Calculated shear modulus, effective electron mass and elastic constant C33 of crystals that contain germanium

This table lists the shear modulus, effective electron mass and elastic constant C33 of 12 crystals that contain germanium, calculated with PBE in VASP.

| crystal | shear modulus (GPa) | electron mass (mₑ) | C33 (GPa) |
|---|---|---|---|
| ZrGeO4 (I-4m2) | 54 | 0.62 | 241.66 |
| Si3GeC4 (P3m1) | 175 | 0.51 | 503.48 |
| GeSiC2 (P6_3mc) | 165 | 0.37 | 473.70 |
| HfAl2GeO6 (P4/mmm) | 118 | 0.43 | 342.43 |
| Si5GeN8 (R-3m) | 232 | 0.34 | 684.39 |
| TiGe2SnO6 (P4/mmm) | 74 | 0.29 | 281.05 |
| ZnGeO3 (R-3) | 47 | 0.21 | 237.34 |
| MgGeO3 (R32) | 97 | 0.29 | 334.99 |
| Si2GeC3 (P3m1) | 169 | 0.37 | 489.94 |
| GeSiC2 (R3m) | 165 | 0.30 | 471.49 |
| ZnGeN2 (R-3m) | 83 | 0.43 | 386.16 |
| Li2WGeO6 (R-3) | 109 | 0.83 | 316.56 |

Si5GeN8 comes out on top for elastic constant C33 with 684.39 GPa, while ZnGeO3 sits at the bottom with 237.34 GPa. Crystals with a higher shear modulus tend to have a higher elastic constant C33 as well. Li2WGeO6 and ZnGeN2 go against the trend. With 109 GPa against 83 GPa, Li2WGeO6 has the higher shear modulus, yet its elastic constant C33 of 316.56 GPa is lower than the 386.16 GPa of ZnGeN2.